**Values of maximum shift of a host atom and outward shift of the neighbours for silicon vacancies**

The table lists maximum shift of a host atom and outward shift of the neighbours for 13 silicon vacancies. All values were calculated with PET-OMat-S in UPET 0.3.1.

```
crystal   crystal structure                                                     defect  max. shift of a host atom (Å)  mean outward shift of neighbours (Å)
W2Si3Ge                Amm2  Si vacancy (next to 3 Ge, 2 Si and 5 W), cell of 35 atoms                          0.162                                −0.016
Ba5Si3               P4/ncc                Si vacancy (next to 9 Ba), cell of 31 atoms                          0.180                                 0.116
SiC                     R3m                 Si vacancy (site 3 of 5), cell of 39 atoms                          0.197                                 0.179
Si                     Cmcm                 Si vacancy (site 2 of 3), cell of 35 atoms                          0.215                                −0.174
Si5Ge6Sn                 Cm                 Si vacancy (site 2 of 5), cell of 35 atoms                          0.247                                −0.201
Co2SiO4              spinel                               Si vacancy, cell of 27 atoms                          0.383                                 0.380
Si3Sn                 P-6m2       Si vacancy (next to 1 Si and 3 Sn), cell of 31 atoms                          0.412                                −0.273
Si3C                    R3m                Si vacancy (next to 4 Si), cell of 27 atoms                          0.461                                −0.319
MgCuSi                P-62m       Si vacancy (next to 6 Cu and 3 Mg), cell of 26 atoms                          0.515                                −0.076
Si7GeSn4                 Pm                 Si vacancy (site 5 of 7), cell of 23 atoms                          0.562                                −0.366
SiGeSn2                P3m1       Si vacancy (next to 1 Ge and 3 Sn), cell of 31 atoms                          0.603                                −0.340
Si4Ge3Sn                 Cm       Si vacancy (next to 3 Si and 1 Sn), cell of 31 atoms                          1.907                                −0.434
Si3Ge                  P3m1                Si vacancy (next to 4 Si), cell of 71 atoms                          2.229                                −0.595
```

At 0.380 Å, the Si vacancy in Co2SiO4 has the largest outward shift of the neighbours in the table. At the other end stands the Si vacancy in Si3Ge, with −0.595 Å. A larger maximum shift of a host atom mostly goes with a smaller outward shift of the neighbours. This is a tendency, not a strict rule. Compare the Si vacancy in Co2SiO4 with the Si vacancy in W2Si3Ge. The maximum shift of a host atom of the Si vacancy in Co2SiO4 is larger: 0.383 Å against 0.162 Å. The outward shift of the neighbours of the Si vacancy in Co2SiO4 is larger: 0.380 Å against −0.016 Å. Another departure from the tendency involves the Si vacancy in MgCuSi and the Si vacancy in Si5Ge6Sn. Of the two, the Si vacancy in MgCuSi has the larger maximum shift of a host atom (0.515 Å versus 0.247 Å). Its outward shift of the neighbours is larger, however, with −0.076 Å versus −0.201 Å for the Si vacancy in Si5Ge6Sn. Averaged over the 6 crystals that contain germanium, the outward shift of the neighbours is −0.325 Å. Averaged over the others, it is −0.024 Å.